The table lists the band gap, volume per atom and formation energy of 11 crystals that contain sulfur, calculated with r2SCAN+rVV10 in the unnamed code. The formula alone fixes the mean atomic mass, so it is not a result of the calculations.

```
crystal      structure  band gap (eV)  volume per atom (Å³)  formation energy (eV/atom)  mean atomic mass (u)
Nb2WMoSe6S2       Pmm2            0.0                  20.8                      -0.915                    84
Sn2SeS3          P-3m1            1.5                  23.9                      -0.555                    69
Be4S3O           P-43m            2.9                  12.2                      -1.529                    19
ZrWTe2S2         P-6m2            0.0                  22.6                      -0.721                    99
Ta4Te5S3            Cm            0.0                  24.7                      -0.723                   121
ReMo3S8           Pmm2            0.0                  18.0                      -0.911                    61
In4SeS3            R3m            1.0                  27.1                      -0.718                    79
CrReS6            P4/m            0.0                  19.2                      -0.254                    54
H2SeC6S2I2         P-1            0.0                  17.5                       0.218                    36
TiNbW2Se4S4      P-6m2            0.0                  20.0                      -0.992                    79
Cd4Te2SeS       P4/mmm            0.0                  24.6                      -0.492                   102
```

Mean atomic mass and volume per atom tend to rise together, with a higher mean atomic mass mostly paired with a larger volume per atom. One exception is ZrWTe2S2. Its mean atomic mass is higher than that of In4SeS3, 99 u against 79 u, but its volume per atom is smaller, 22.6 Å³ against 27.1 Å³.

The tendency also fails for Nb2WMoSe6S2 and Sn2SeS3: with 84 u against 69 u, Nb2WMoSe6S2 has a higher mean atomic mass, while its volume per atom of 20.8 Å³ is smaller than Sn2SeS3's 23.9 Å³. The mean volume per atom is 24.0 Å³ among the 3 crystals that contain tellurium and 19.8 Å³ among the rest.